C-axis product of resistivity and mean free path, shear modulus and c-axis Drude plasma energy for crystals of space group P4/mmm

The table lists 8 crystals of space group P4/mmm with their c-axis product of resistivity and mean free path, shear modulus and c-axis Drude plasma energy. All values were calculated with PBEsol in GPAW.

```
crystal	c-axis product of resistivity and mean free path (×10⁻¹⁶ Ω m²)	shear modulus (GPa)	c-axis Drude plasma energy (eV)
AgAu	9.93	36.5	8.324
HfTiGe2	33.52	39.5	2.463
AgPt	14.36	50.9	5.254
TiAl2Rh	14.28	68.4	3.916
Al2NiRh	10.30	83.5	5.105
TiVB2	8.40	120.0	5.968
TaIr	6.57	122.1	7.607
ZrTaC2	9.28	209.7	6.548
```

As a rule, a larger c-axis product of resistivity and mean free path comes with a lower shear modulus. The trend is clear but not strict. Against the trend, the shear modulus of AgPt is higher than that of AgAu, at 50.9 GPa against 36.5 GPa. This holds although the c-axis product of resistivity and mean free path of AgPt is larger, at 14.36 ×10⁻¹⁶ Ω m² against 9.93 ×10⁻¹⁶ Ω m². Among these crystals, the shear modulus is highest for ZrTaC2 (209.7 GPa). It is lowest for AgAu (36.5 GPa).